## Crystals that contain germanium: volume per atom and Young's modulus

This table covers 8 crystals that contain germanium. Listed are volume per atom and Young's modulus, calculated at the PET-MAD-S 1.6 level with UPET.

```
crystal    structure  volume per atom (Å³)  Young's modulus (GPa)
TaNbGe4           P2                16.034                    271
Si6Ge5C         P31m                18.985                    153
HfAgGe        I4/mmm                17.940                    146
Si5GeSn2          Cm                23.792                    100
Si10GeSn5         P2                24.492                     97
Ge4Te3S        Pm-3m                25.135                     94
GePb2C        Pmn2_1                24.762                     71
Zr4Ge3Sn        P3m1                22.234                     42
```

The table shows a tendency for Young's modulus to be lower where volume per atom is larger. Si10GeSn5 and Zr4Ge3Sn run against this tendency. Si10GeSn5 has the larger volume per atom, 24.492 Å³ against 22.234 Å³, yet its Young's modulus is higher: 97 GPa against 42 GPa. Values of Young's modulus range from 42 GPa for Zr4Ge3Sn to 271 GPa for TaNbGe4.